The table below gives the effective electron mass, band gap and formation energy of 10 crystals of four elements, as calculated with PW91 in SIESTA 5.4.2.

| crystal | structure | electron mass (mₑ) | band gap (eV) | formation energy (eV/atom) |
|---|---|---|---|---|
| InAgPt3O8 | R3m | 0.52 | 0.530 | -0.680 |
| Y2BeAs2Te | P-6m2 | 0.58 | 0.902 | -0.861 |
| ScAgPt3O8 | R3m | 1.42 | 1.069 | -1.062 |
| LaAlBi2O6 | R3 | 0.89 | 2.722 | -2.130 |
| Ba2HfPbO6 | Fm-3m | 0.28 | 1.583 | -2.613 |
| ZrAl2PbO6 | P4/mmm | 0.71 | 1.862 | -2.709 |
| Li2TaNbO6 | R-3 | 0.60 | 2.670 | -2.739 |
| MgZrAl2O6 | P4/mmm | 0.69 | 1.883 | -2.896 |
| BaZrAl2O6 | P4/mmm | 0.62 | 1.658 | -3.109 |
| Ba2SrHf3O9 | P4/mmm | 0.47 | 3.539 | -3.530 |

A tendency is apparent: the band gap is mostly smaller in those crystals where the formation energy is higher. Compare LaAlBi2O6 and BaZrAl2O6: the formation energy is higher for LaAlBi2O6 (-2.130 eV/atom against -3.109 eV/atom), whereas the band gap of LaAlBi2O6 is larger (2.722 eV against 1.658 eV). This does not follow the tendency. The values of band gap lie between 0.530 eV, found for InAgPt3O8, and 3.539 eV, found for Ba2SrHf3O9. As a rule, PW91 yields band gaps that are smaller than the measured ones.